# Data set on crystals that contain tin, with mean nearest-neighbour distance and effective hole mass

For 11 crystals that contain tin, mean nearest-neighbour distance and effective hole mass were calculated with PBEsol in the unnamed plane-wave code and are given in the table.

```
crystal           mean nearest-neighbour distance (Å)  hole mass (mₑ)
SrSnS2 (P2_1/c)                                 2.701           0.220
Sn4P4I3Br (Cm)                                  2.678           0.594
LiSn2BiO6 (R3)                                  2.093           1.677
Sn3O4 (P4_2/mbc)                                2.092           1.037
MgZnSnO3 (P3m1)                                 2.037           2.921
MgSnO2 (P2_1/m)                                 2.036           1.170
Ge2SnC3 (Cc)                                    2.003           0.310
Zn3CdSn2O8 (Pm)                                 1.992           1.289
WSnO5 (Pmc2_1)                                  1.850           4.464
GeSnO4 (P6_3)                                   1.773           3.276
SnSiO4 (Pc)                                     1.733           3.361
```

The largest effective hole mass was found for WSnO5, at 4.464 mₑ. The smallest effective hole mass was that of SrSnS2, at 0.220 mₑ. On the whole, a larger effective hole mass went with a smaller mean nearest-neighbour distance in this table.

LiSn2BiO6 and Ge2SnC3 did not fit the tendency. LiSn2BiO6 had the larger effective hole mass, 1.677 mₑ against 0.310 mₑ, and still the larger mean nearest-neighbour distance, 2.093 Å against 2.003 Å. Averaged over the 8 crystals that contain oxygen, the effective hole mass was 2.399 mₑ. For the rest it was 0.375 mₑ.